# Maximum atomic spin moment and maximum gap near the Fermi level of point defects in crystals that contain rubidium

Each row of the table is one of 7 point defects in crystals that contain rubidium. The columns give the maximum atomic spin moment and maximum gap near the Fermi level. These are results of r2SCAN calculations in VASP 6.6.1. The atomic positions and cells had already been relaxed with PBEsol.

| crystal | crystal structure | defect | max. spin moment of an atom (μB) | max. gap near the Fermi level (eV) |
|---|---|---|---|---|
| RbPb2I5 | I4/mcm | 10% Se | 0.48 | 1.754 |
| Rb2ICl | P4/mmm | Te-doped, cell of 32 atoms | 0.42 | 2.895 |
| CsRbAg4I6 | Amm2 | 16.7% Te | 0.40 | 1.771 |
| RbAgO | I4/mmm | Pb-doped, cell of 36 atoms | 0.20 | 1.364 |
| RbMg2AsSe | I-4m2 | As vacancy, −1% biaxial strain in the (001) plane, cell of 24 atoms | 0.05 | 0.303 |
| RbLiSe | P4/nmm | Li-on-Se antisite, cell of 24 atoms | 0.03 | 1.239 |
| RbKIBr | P4/mmm | I vacancy, cell of 31 atoms | 0.01 | 3.644 |

Compare the maximum atomic spin moment with the maximum gap near the Fermi level. No clear pattern appears. No crystal in the table has a maximum atomic spin moment above that of RbPb2I5 with 10% Se, which is 0.48 μB. No crystal has one below that of the I vacancy in RbKIBr, which is 0.01 μB. Group the crystals by whether they contain iodine. There are 4 that do, with a mean maximum atomic spin moment of 0.33 μB. The others have a mean maximum atomic spin moment of 0.09 μB.